## Poisson's ratio and mean nearest-neighbour distance across crystals that contain cadmium

Calculations with LDA in CP2K gave the Poisson's ratio and mean nearest-neighbour distance listed here. The table holds 11 crystals that contain cadmium.

| crystal | structure | Poisson's ratio | mean nearest-neighbour distance (Å) |
|---|---|---|---|
| CdSiAs2 | I-42d | 0.288 | 2.417 |
| CdGeAs2 | I-42d | 0.291 | 2.469 |
| Cd3Se2S | Immm | 0.299 | 2.731 |
| CdSnAs2 | I-42d | 0.301 | 2.599 |
| Sc2ZnCd | Heusler | 0.302 | 2.910 |
| ZnCdTeSe | Pmm2 | 0.335 | 2.542 |
| MgZn2Cd3Te6 | P31m | 0.338 | 2.687 |
| CdSnTeSe | P4mm | 0.338 | 2.840 |
| CdBiO3 | R3 | 0.359 | 2.177 |
| CdS | wurtzite | 0.372 | 2.512 |
| Cd2HgS3 | P3m1 | 0.376 | 2.514 |

The Poisson's ratio ranges from 0.288 for CdSiAs2 to 0.376 for Cd2HgS3. Is Poisson's ratio related to mean nearest-neighbour distance in this table? Not in any clear way. 3 crystals here contain arsenic. Their mean Poisson's ratio is 0.293. For the others, it is 0.340. Going down a group gives this series: CdSiAs2 0.288, CdGeAs2 0.291, CdSnAs2 0.301. Each step increases the Poisson's ratio.